# Table of electronic permittivity, mean nearest-neighbour distance and density for crystals of space group R3m

Listed here are 6 crystals of space group R3m with their electronic permittivity, mean nearest-neighbour distance and density. The values were calculated with r2SCAN, using the unnamed code.

| crystal | electronic relative permittivity | mean nearest-neighbour distance (Å) | density (g/cm³) |
|---|---|---|---|
| Na3SbSe3S | 4.97 | 2.60 | 3.704 |
| ZnBeTe2 | 7.33 | 2.50 | 5.346 |
| Zn3Cd2SeS4 | 5.65 | 2.39 | 4.646 |
| TaCu3SeS3 | 6.03 | 2.33 | 5.354 |
| ZnBeSe2 | 5.96 | 2.29 | 4.834 |
| RbIO3 | 3.32 | 2.07 | 4.616 |

The density ranges from 3.704 g/cm³ for Na3SbSe3S to 5.354 g/cm³ for TaCu3SeS3. There is a general tendency for the density to be higher in crystals with a higher electronic permittivity. Compared with RbIO3, Na3SbSe3S has the higher electronic permittivity (4.97 against 3.32) and yet the lower density (3.704 g/cm³ against 4.616 g/cm³).

Whether every one of these crystals can actually be made is not shown by such calculations. Some are known only on paper.